## Computed maximum zone-centre phonon frequency without LO shift, density, Poisson's ratio and Debye temperature for crystals of space group R3m

The table lists the maximum zone-centre phonon frequency without LO shift, density, Poisson's ratio and Debye temperature of 10 crystals of space group R3m, calculated with Stillinger-Weber in LAMMPS.

| crystal | max. phonon at Γ, no LO shift (cm⁻¹) | density (g/cm³) | Poisson's ratio | elastic Debye temperature (K) |
|---|---|---|---|---|
| Zn3Cd2SeS4 | 450.89 | 4.7 | 0.2853 | 337.2 |
| Zn5TeSeS3 | 448.43 | 4.7 | 0.3362 | 330.5 |
| Zn3Cd2Te2S3 | 436.65 | 5.1 | 0.3182 | 289.8 |
| Cd5TeS4 | 372.02 | 5.1 | 0.2506 | 288.3 |
| Cd5TeSeS3 | 367.14 | 5.3 | 0.2551 | 272.1 |
| Cd3Hg2Se3S2 | 360.55 | 6.5 | 0.2870 | 233.1 |
| Cd5Te2SeS2 | 354.59 | 5.5 | 0.2712 | 237.3 |
| Hg5TeSeS3 | 340.16 | 8.0 | 0.3513 | 171.8 |
| Zn5TeSe4 | 329.21 | 5.3 | 0.3148 | 280.7 |
| Zn5Cd2Te7 | 273.34 | 5.7 | 0.3191 | 203.4 |

- A higher density is, for most entries, accompanied by a lower Debye temperature.
- One exception concerns Cd3Hg2Se3S2 and Zn5Cd2Te7. The density is higher for Cd3Hg2Se3S2 (6.5 g/cm³) than for Zn5Cd2Te7 (5.7 g/cm³), whereas the Debye temperature is higher for Cd3Hg2Se3S2 (233.1 K) than for Zn5Cd2Te7 (203.4 K).
- Among these crystals, Zn3Cd2SeS4 has the highest Debye temperature (337.2 K) and Hg5TeSeS3 the lowest Debye temperature (171.8 K).